# Calculated values of elastic constant C11, mean nearest-neighbour distance and minimum direct gap for crystals of three elements

Calculations with PBE in GPAW 26.7.0 supply the elastic constant C11, mean nearest-neighbour distance and minimum direct gap of 16 crystals of three elements, and the table collects the results.

```
crystal          structure  C11 (GPa)  mean nearest-neighbour distance (Å)  minimum direct gap (eV)
InAlSb2              P-4m2       81.0                               2.7434                    0.332
CsRbAu2            Heusler       20.1                               3.7214                    1.785
ZnCdSe2              I-42d       68.7                               2.5345                    0.765
Sr4As2O             I4/mmm      101.2                               2.7582                    1.286
K2MgI4              I4/mmm       22.9                               3.0860                    2.793
Sr2ClF3                R3m       75.7                               2.5295                    5.840
RbPbBr3   cubic perovskite       43.7                               3.2349                    1.695
Cd4TeSe3             P-43m       54.5                               2.7090                    0.440
Sc2AlN3             I4/mmm      426.7                               2.1045                    0.441
LiGaS2                P3m1       78.8                               2.3154                    0.535
YGaN2                P-4m2      218.0                               2.1014                    1.669
ZnSnP2               I-42d       99.9                               2.4365                    0.699
Y2MgSe4             spinel       69.8                               2.6907                    1.333
ZrZnF6               Fm-3m      170.2                               2.0204                    6.418
AlGa2Sb3             I-4m2       91.4                               2.6905                    0.201
ScPdSb        half-Heusler      145.6                               2.7599                    1.124
```

If we order the crystals by elastic constant C11, we see that those with a higher elastic constant C11 mostly have a smaller mean nearest-neighbour distance, though not in every case. A counterexample is provided by ScPdSb, whose elastic constant C11 of 145.6 GPa is higher than the 68.7 GPa of ZnCdSe2, while its mean nearest-neighbour distance (2.7599 Å) is nevertheless larger than the 2.5345 Å of ZnCdSe2.